Films with (010) faces that contain germanium: density of states near the Fermi level and work function

For 9 films with (010) faces that contain germanium we tabulate the density of states near the Fermi level and work function. These are computed results, obtained with r2SCAN using VASP 6.6.1. Before these calculations, the structures were relaxed using PBE, which is not the method used for the values here.

| crystal | crystal structure | film | DOS within 0.2 eV of the Fermi level (states/eV per atom) | work function (eV) |
|---|---|---|---|---|
| MoGeO4(010) | Cmmm | 13.4 Å | 0.235 | 5.37 |
| NiPdSiGe(010) | Pmn2_1 | 11.5 Å | 0.519 | 4.84 |
| MoGe2(010) | Pnma | 5.2 Å | 0.486 | 4.68 |
| NiPdGe(010) | Amm2 | 16.6 Å | 0.337 | 4.68 |
| VMoGe4(010) | P2_1/m | 3.4 Å | 1.061 | 4.56 |
| Si2Ge2SnC(010) | Cm | 5.5 Å | 0.282 | 4.54 |
| WSiGe(010) | Cmmm | 8.1 Å | 0.406 | 4.45 |
| W3Si5Ge(010) | Fmm2 | 6.9 Å | 0.622 | 4.34 |
| TiSiGe(010) | Imm2 | 8.7 Å | 0.391 | 4.27 |

Knowing the density of states near the Fermi level of a crystal here tells us little about its work function.